**Substitution energy and change in volume per atom of point defects in crystals that contain zinc**

This table gives substitution energy and change in volume per atom for 10 point defects in crystals that contain zinc. Calculations done in SevenNet at the SevenNet-l3i5 level.

```
crystal     crystal structure                      defect  substitution energy (eV)  change in volume (%)
MgZnO2                   R-3m   N-doped, cell of 28 atoms                       4.4                 -0.20
ZnO                  P4_2/mnm   P-doped, cell of 32 atoms                       3.9                  2.96
Mg3ZnO4                  Pmm2  Cl-doped, cell of 32 atoms                       3.3                  4.40
Zn3Al2SnO8                 Cm  Si-doped, cell of 28 atoms                       2.0                 -0.54
ZnTe              zinc blende   P-doped, cell of 32 atoms                       1.8                  0.21
MgZnSe2                  R-3m  Cu-doped, cell of 28 atoms                       1.1                 -0.79
ZnSiN2                   P3m1  In-doped, cell of 36 atoms                       1.0                  1.71
Cu2ZnSnS4               I-42m  Fe-doped, cell of 32 atoms                       0.9                 -0.40
Mg4ZnO5                  R-3m   F-doped, cell of 40 atoms                       0.8                  1.48
MgZn3O4                  P3m1   F-doped, cell of 32 atoms                      -0.2                  1.56
```

Change in volume per atom runs from -0.79 % for Cu-doped MgZnSe2 up to 4.40 % for Cl-doped Mg3ZnO4. In this table, change in volume per atom does not track substitution energy in any visible way. The defect energies use the pure elements as the source and sink of atoms. All defects are neutral.